## Films that contain tin: electron affinity, ionisation energy and band gap

The table below gathers 14 films that contain tin and gives their electron affinity, ionisation energy and band gap, all calculated with revTPSS in VASP. The geometry of each crystal came from an earlier relaxation with PBEsol, a method other than the one used for the values here.

| crystal | crystal structure | film | electron affinity (eV) | ionisation energy (eV) | band gap (eV) |
|---|---|---|---|---|---|
| Mg2SiSnO6(100) | – | 10 Å, Sn at the surface | 3.8 | 6.354 | 2.5 |
| Mg2SnO4(100) | Pbam | 7.8 Å | 4.6 | 6.519 | 2.0 |
| SnSiO4(010) | Cmmm | 16.1 Å | 5.5 | 7.131 | 1.6 |
| SnPbSe2(11-20) | R-3m | 4.3 Å | 3.3 | 4.665 | 1.4 |
| SnS2(001) | Fd-3m | 7.8 Å | 4.8 | 6.007 | 1.2 |
| SnSO(001) | P2_13 | 11.5 Å | 5.1 | 6.275 | 1.2 |
| SnS(010) | Pnma | 8.0 Å | 4.0 | 5.127 | 1.2 |
| ZnSn2O5(001) | Cmcm | 10.3 Å | 5.6 | 6.598 | 1.0 |
| SnPbSeS(11-20) | R3m | 8.4 Å | 3.5 | 4.448 | 1.0 |
| GeSnO4(100) | Cmmm | 12.9 Å | 7.1 | 8.025 | 1.0 |
| SnO2(001) | rutile | 4.8 Å | 5.5 | 6.239 | 0.7 |
| Hf3Sn2O10(100) | – | 9 Å, Sn at the surface | 4.9 | 5.479 | 0.6 |
| GeSn2Te2Se(11-20) | P3m1 | 8.5 Å | 4.0 | 4.606 | 0.6 |
| Sn2TeSe(11-20) | R-3m | 8.7 Å | 4.0 | 4.527 | 0.6 |

Of all the crystals listed, GeSnO4(100) has the highest ionisation energy, namely 8.025 eV, and SnPbSeS(11-20) the lowest, namely 4.448 eV. Broadly speaking, a higher ionisation energy goes hand in hand with a larger electron affinity in this table. The comparison between Mg2SiSnO6(100) and Hf3Sn2O10(100) breaks the pattern. The ionisation energy is 6.354 eV for Mg2SiSnO6(100) and 5.479 eV for Hf3Sn2O10(100), but the electron affinity of Mg2SiSnO6(100), 3.8 eV, is smaller than the 4.9 eV found for Hf3Sn2O10(100). Averaged over the 4 crystals that contain selenium, the ionisation energy comes to 4.562 eV. The remaining crystals average 6.375 eV. Close as Mg2SiSnO6(100) and SnO2(001) are in ionisation energy (6.354 eV and 6.239 eV), they stand well apart in electron affinity: 3.8 eV for Mg2SiSnO6(100), 5.5 eV for SnO2(001).